Quantum ESPRESSO 7.5 calculations at the LDA level gave the band gaps of the 10 crystals that contain oxygen listed here. Crystal structures come from a prior relaxation with PBEsol. The mean atomic mass is not a calculated result but follows from the formula.

| crystal | mean atomic mass (u) | band gap (eV) |
|---|---|---|
| AlFeAs2O6 (R3m) | 32.87 | 0.6 |
| Si2SnPbO8 (Imm2) | 42.51 | 1.2 |
| La2YAlO6 (R-3) | 48.97 | 4.4 |
| MgCd2O3 (P3m1) | 49.52 | 0.0 |
| ZrHf2SnO8 (C2/m) | 57.91 | 2.4 |
| Hf2NbO6 (P-3m1) | 60.65 | 0.0 |
| Ba2CoWO6 (Fm-3m) | 61.34 | 0.0 |
| Sr2HfTaO6 (C2/m) | 63.07 | 0.0 |
| ZrTiPb2O6 (Amm2) | 64.95 | 2.2 |
| RbHf2InO6 (P4/mmm) | 65.33 | 1.4 |

Band gap and mean atomic mass show no clear relation in this table.